### Results for crystals that contain titanium: formation energy and density

For each of 12 crystals that contain titanium, the table gives the formation energy and density as calculated with optB88-vdW in VASP 6.6.1.

<table>
<tr><th>crystal</th><th>structure</th><th>formation energy (eV/atom)</th><th>density (g/cm³)</th></tr>
<tr><td>Ti3Ag5</td><td>Amm2</td><td>0.10</td><td>8.213</td></tr>
<tr><td>TiTaW2</td><td>P4mm</td><td>-0.03</td><td>14.905</td></tr>
<tr><td>TiZn</td><td>CsCl type</td><td>-0.20</td><td>6.103</td></tr>
<tr><td>Ti3Ru</td><td>Cmcm</td><td>-0.38</td><td>6.540</td></tr>
<tr><td>HfTiSi4</td><td>F222</td><td>-0.41</td><td>6.058</td></tr>
<tr><td>Ti2Co3PtIr2</td><td>C2/m</td><td>-0.53</td><td>13.290</td></tr>
<tr><td>TiAlNi2</td><td>Heusler</td><td>-0.64</td><td>6.271</td></tr>
<tr><td>TiIr3</td><td>Cu3Au type</td><td>-0.75</td><td>17.722</td></tr>
<tr><td>TiAlRu2</td><td>Heusler</td><td>-0.76</td><td>8.180</td></tr>
<tr><td>HfTiC2</td><td>R-3m</td><td>-1.00</td><td>9.122</td></tr>
<tr><td>TiNbN2</td><td>P-6m2</td><td>-1.44</td><td>6.660</td></tr>
<tr><td>ZrTi3N4</td><td>P-6m2</td><td>-1.82</td><td>5.899</td></tr>
</table>

The formation energy is highest for Ti3Ag5 (0.10 eV/atom) and lowest for ZrTi3N4 (-1.82 eV/atom). In this table, the density and the formation energy show no clear relation.